We have now calculated the mean nearest-neighbour distance, longitudinal speed of sound and Debye temperature for 14 crystals with the rock-salt structure, using rev-vdW-DF2 in CP2K, and the results are collected in the table.

```
crystal,mean nearest-neighbour distance (Å),longitudinal speed of sound (km/s),elastic Debye temperature (K)
AlN,2.0330,11.592,1192.16
CsF,3.0233,2.974,176.92
NaF,2.3235,5.542,481.83
CaTe,3.1792,4.115,252.12
PbS,3.0145,3.582,223.45
ZrC,2.3447,8.318,707.22
SrTe,3.3442,3.645,210.97
ScN,2.2479,9.877,893.42
InN,2.3594,5.943,482.77
PbTe,3.3009,3.069,178.95
BaTe,3.5185,3.271,175.95
TaC,2.2240,6.644,589.37
CdS,2.7540,4.595,301.09
NaH,2.4069,6.474,566.04
```

On the whole, the Debye temperature goes down as the mean nearest-neighbour distance goes up, although some crystals may not fit the trend. A case that breaks the pattern is SrTe next to CsF. Its mean nearest-neighbour distance is larger, 3.3442 Å compared with 3.0233 Å, and still its Debye temperature is higher, 210.97 K compared with 176.92 K. None of the other crystals reaches the mean nearest-neighbour distance of BaTe, which is 3.5185 Å, and none goes below that of AlN, which is 2.0330 Å.